# Change in volume per atom and distance to the site's neighbours of point defects in crystals that contain indium

Here we consider 12 point defects in crystals that contain indium and report their change in volume per atom and distance to the site's neighbours, which were calculated at the SevenNet-l3i5 level with SevenNet.

| crystal | crystal structure | defect | change in volume (%) | mean distance to neighbours (Å) |
|---|---|---|---|---|
| In5AsP4 | R3m | 25% Sn | 7.1 | 2.819 |
| Al4In4AsP7 | P2 | Sn-doped, cell of 32 atoms | 2.0 | 2.712 |
| In3Sb2As | Imm2 | 25% S, −0.75% biaxial strain in the (100) plane | -1.8 | 2.706 |
| InAgSe2 | I-42d | Zn-doped, cell of 32 atoms | -0.5 | 2.543 |
| GaInP2 | R-3m | O-doped, cell of 28 atoms | 4.1 | 2.753 |
| InP | zinc blende | Ge-doped, cell of 54 atoms | -0.6 | 2.421 |
| GaInAs2 | P3m1 | Al-doped, cell of 36 atoms | -0.1 | 2.528 |
| Al3InO6 | R3 | 4.17% N | 0.8 | 1.946 |
| In2SbAs | R3m | Cd-doped, cell of 28 atoms | -0.5 | 2.750 |
| In2Au3Pd6Bi | I4/mmm | Cd-doped, cell of 24 atoms | 0.9 | 3.016 |
| Al2GaInO6 | Cm | Si-doped, cell of 30 atoms | 1.1 | 1.663 |
| ScInSi2O7 | C2 | Ga-doped, cell of 33 atoms | 2.2 | 1.831 |

Knowing the change in volume per atom of a crystal in this set says little about its distance to the site's neighbours. In terms of distance to the site's neighbours, the table spans from Si-doped Al2GaInO6, at 1.663 Å, up to Cd-doped In2Au3Pd6Bi, at 3.016 Å. If we separate the 3 crystals that contain oxygen from the rest, their mean distance to the site's neighbours is 1.813 Å, against 2.694 Å for the others.